### C-axis product of resistivity and mean free path and lattice parameter a across crystals of space group R3m that contain carbon

For 9 crystals of space group R3m that contain carbon, the c-axis product of resistivity and mean free path and lattice parameter a below were calculated with PBEsol in GPAW 26.7.0. These results do not establish that each crystal can be made, and some of them exist only on paper.

| crystal | c-axis product of resistivity and mean free path (×10⁻¹⁶ Ω m²) | a (Å) |
|---|---|---|
| WMoC | 11.5 | 2.96 |
| NbVCN | 15.0 | 3.03 |
| Nb2GaC | 39.7 | 3.09 |
| TaMoCN | 33.5 | 3.10 |
| NbVCS | 27.7 | 3.17 |
| Ti2CN | 12.6 | 3.27 |
| TaVC2 | 13.0 | 3.28 |
| TiTaC2 | 13.0 | 3.36 |
| Zr2CN | 14.8 | 3.52 |

Nb2GaC has the largest c-axis product of resistivity and mean free path in the table (39.7 ×10⁻¹⁶ Ω m²), and WMoC has the smallest (11.5 ×10⁻¹⁶ Ω m²). There is no evident relation between c-axis product of resistivity and mean free path and lattice parameter a in these data. The c-axis product of resistivity and mean free path averages 27.5 ×10⁻¹⁶ Ω m² over the 3 crystals that contain niobium and 16.4 ×10⁻¹⁶ Ω m² over all others.